Calculated maximum atomic spin moment, density of states near the Fermi level and degree of spin polarisation near the Fermi level for crystals with the fluorite structure

The table lists 11 crystals with the fluorite structure with their maximum atomic spin moment, density of states near the Fermi level and degree of spin polarisation near the Fermi level. Every value comes from my r2SCAN calculations in VASP.

| crystal | max. spin moment of an atom (μB) | DOS within 0.2 eV of the Fermi level (states/eV per atom) | degree of spin polarisation (%) |
|---|---|---|---|
| CrSi2 | 3.1 | 0.4 | 3.2 |
| MnAl2 | 3.4 | 0.4 | 10.9 |
| CoCu2 | 2.0 | 0.4 | 22.4 |
| CrH2 | 3.2 | 0.3 | 24.6 |
| CoRh2 | 2.3 | 1.0 | 35.1 |
| NiPt2 | 1.1 | 0.7 | 37.5 |
| TbH2 | 5.8 | 0.4 | 48.7 |
| CoNi2 | 2.1 | 1.6 | 85.0 |
| ErH2 | 2.6 | 2.2 | 89.6 |
| SmH2 | 5.4 | 1.7 | 95.4 |
| VCl2 | 2.8 | 0.9 | 100.0 |

ErH2 comes out on top in density of states near the Fermi level at 2.2 states/eV per atom, while CrH2 sits at the bottom with 0.3 states/eV per atom. Where the density of states near the Fermi level is higher, the degree of spin polarisation near the Fermi level is mostly higher as well. Compare CrSi2 with CrH2. The density of states near the Fermi level of CrSi2 is 0.4 states/eV per atom, that of CrH2 0.3 states/eV per atom, but the degree of spin polarisation near the Fermi level of CrSi2, 3.2 %, is lower than that of CrH2, 24.6 %. The same happens with CoRh2 and TbH2. The density of states near the Fermi level is 1.0 states/eV per atom for CoRh2 and 0.4 states/eV per atom for TbH2, so the density of states near the Fermi level of CoRh2 is higher, and still the degree of spin polarisation near the Fermi level of CoRh2 (35.1 %) is lower than that of TbH2 (48.7 %).